Results for crystals of space group P-43m that contain phosphorus: maximum zone-centre phonon frequency without LO shift, effective hole mass, density and minimum optical phonon frequency

This table holds calculated maximum zone-centre phonon frequency without LO shift, effective hole mass, density and minimum optical phonon frequency for 7 crystals of space group P-43m that contain phosphorus. The calculations used PBE and were run in Quantum ESPRESSO 7.5.

| crystal | max. phonon at Γ, no LO shift (cm⁻¹) | hole mass (mₑ) | density (g/cm³) | min. optical phonon at Γ (cm⁻¹) |
|---|---|---|---|---|
| Ga4As3P | 323.0 | 0.1 | 4.832 | 76.93 |
| Al4As3P | 385.2 | 0.3 | 3.311 | 99.85 |
| Al4AsP3 | 414.8 | 0.3 | 2.663 | 120.72 |
| Al4P3N | 497.8 | 0.4 | 2.518 | 154.93 |
| Sc3BePS4 | 631.9 | 1.1 | 2.842 | 110.93 |
| GaB3P4 | 699.1 | 0.2 | 3.393 | 181.85 |
| B4P3N | 862.2 | 0.3 | 3.052 | 333.74 |

The density and the effective hole mass tend to move in opposite directions in this set. The tendency does not hold for Sc3BePS4 and Al4AsP3. With 2.842 g/cm³ against 2.663 g/cm³, Sc3BePS4 has the higher density, but its effective hole mass, 1.1 mₑ, is larger than that of Al4AsP3, 0.3 mₑ. In this set, Sc3BePS4 has the largest effective hole mass and Ga4As3P the smallest effective hole mass, with values of 1.1 mₑ and 0.1 mₑ.